# Band gap, effective hole mass, volume per atom and formation energy across crystals of four elements

In this section we look at 6 crystals of four elements, whose band gap, effective hole mass, volume per atom and formation energy were calculated with r2SCAN+rVV10 in the unnamed code and are given in the table below.

```
crystal     structure  band gap (eV)  hole mass (mₑ)  volume per atom (Å³)  formation energy (eV/atom)
ZrAl2PbO6         R32           2.40             1.3                 10.38                     −2.8606
MgZn2Sn5O8       Pmm2           1.29             1.5                 16.45                     −1.4846
La2ZrPbO6         R32           2.02             2.1                 17.21                     −2.9024
ThPbI2Br4          Cc           3.18             0.7                 38.78                     −1.6808
CaZrAl2O6         R32           4.22             1.0                  9.75                     −3.4237
Mg2ZnSn5O8       Pmm2           1.22             1.8                 16.43                     −1.6430
```

Of the crystals in the table, CaZrAl2O6 has the largest band gap, 4.22 eV, and Mg2ZnSn5O8 the smallest, 1.22 eV. In most cases, a crystal with a larger band gap has a smaller effective hole mass, though this should be read as a tendency rather than a strict rule. Looking closely, La2ZrPbO6 and MgZn2Sn5O8 do not fit the pattern. The band gap is 2.02 eV for La2ZrPbO6 and 1.29 eV for MgZn2Sn5O8, while the effective hole mass is 2.1 mₑ for La2ZrPbO6 and 1.5 mₑ for MgZn2Sn5O8, so the effective hole mass of La2ZrPbO6 is larger.